Below are 13 films with (001) faces with their mean nearest-neighbour distance and work function. All values were calculated with PBE using VASP.

| crystal | crystal structure | film | mean nearest-neighbour distance (Å) | work function (eV) |
|---|---|---|---|---|
| TiSi2(001) | Fddd | 8.6 Å | 2.507 | 3.67 |
| LaSb(001) | rock salt | 6.5 Å | 3.209 | 3.80 |
| ZrNi(001) | – | 8 Å, Ni at the surface | 2.576 | 3.89 |
| In(001) | fcc | 7.2 Å | 3.345 | 4.08 |
| ZnHg(001) | – | 8 Å, Zn at the surface | 2.726 | 4.10 |
| AlNi2Sn(001) | – | 10 Å, Sn at the surface | 2.487 | 4.13 |
| TiPtSi(001) | Pnma | 14.8 Å | 2.487 | 4.23 |
| Cu3AgPt(001) | – | 13 Å, Ag at the surface | 2.614 | 4.32 |
| GaCo2As(001) | P2_1 | 14.2 Å | 2.347 | 4.49 |
| Co(001) | fcc | 19.4 Å | 2.467 | 4.60 |
| Al3Pt4Si(001) | – | 10 Å, Si at the surface | 2.535 | 4.75 |
| Fe2NiW2(001) | – | 7 Å, W at the surface | 2.482 | 4.87 |
| CdO(001) | rock salt | 11.9 Å | 2.385 | 5.00 |

Where the mean nearest-neighbour distance is larger, the work function is mostly smaller. ZnHg(001) and TiSi2(001) do not fit. The mean nearest-neighbour distance is larger for ZnHg(001) (2.726 Å against 2.507 Å), while the work function of ZnHg(001) is larger (4.10 eV against 3.67 eV). Nearly equal mean nearest-neighbour distance does not mean nearly equal work function. For TiSi2(001) and Al3Pt4Si(001) the mean nearest-neighbour distance is 2.507 Å and 2.535 Å, the work function 3.67 eV and 4.75 eV.